Here we list maximum zone-centre phonon frequency without LO shift, mean nearest-neighbour distance and density for 13 crystals that contain silver. The calculations used PET-MAD-S 1.6 and were run in UPET. The column for mean atomic mass is taken from the formula. No calculation was needed for it.

| crystal | structure | max. phonon at Γ, no LO shift (cm⁻¹) | mean nearest-neighbour distance (Å) | mean atomic mass (u) | density (g/cm³) |
|---|---|---|---|---|---|
| Ca2ZnAg | Amm2 | 173.5 | 2.934 | 63.4 | 3.959 |
| NaAgBr2 | P3m1 | 206.1 | 2.922 | 72.7 | 4.785 |
| BaCaAg2Si2 | Pmm2 | 311.4 | 2.779 | 74.9 | 4.890 |
| CaScAgN2 | R3m | 496.5 | 2.227 | 44.2 | 4.921 |
| Al2CuAg | Imm2 | 315.7 | 2.634 | 56.3 | 6.239 |
| AlAg | Pmmn | 275.0 | 2.738 | 67.4 | 6.825 |
| In8CuAg3 | C222 | 182.1 | 2.859 | 108.8 | 8.307 |
| CdAg4Sb2 | R-3m | 136.9 | 2.892 | 112.5 | 8.579 |
| Cu2AgSn | R3m | 179.2 | 2.628 | 88.4 | 9.315 |
| CuAg5Sb2 | Pm | 146.7 | 2.894 | 105.8 | 9.384 |
| MgAl2AgAu2 | P-3m1 | 264.3 | 2.703 | 96.7 | 9.514 |
| Zr3Ag3Hg2 | Pmm2 | 190.8 | 2.956 | 124.8 | 10.269 |
| AgRu | CsCl type | 218.8 | 2.704 | 104.5 | 11.394 |

AgRu has the highest density in the table, 11.394 g/cm³. Ca2ZnAg has the lowest density, 3.959 g/cm³. Crystals with a higher density mostly have a higher mean atomic mass as well. There are exceptions. One exception is Al2CuAg. It has a higher density than NaAgBr2 (6.239 g/cm³ against 4.785 g/cm³), but its mean atomic mass is lower (56.3 u against 72.7 u). Density is mean atomic mass divided by volume per atom. NaAgBr2 has the heavier atoms. But its volume per atom is 25.22 Å³, while that of Al2CuAg is 14.99 Å³. The extra room makes NaAgBr2 the less dense crystal. Mean density: 4.590 g/cm³ for the 3 crystals that contain calcium, 8.461 g/cm³ for the others.

These calculations do not show whether all of these crystals can be made. Some exist only on paper.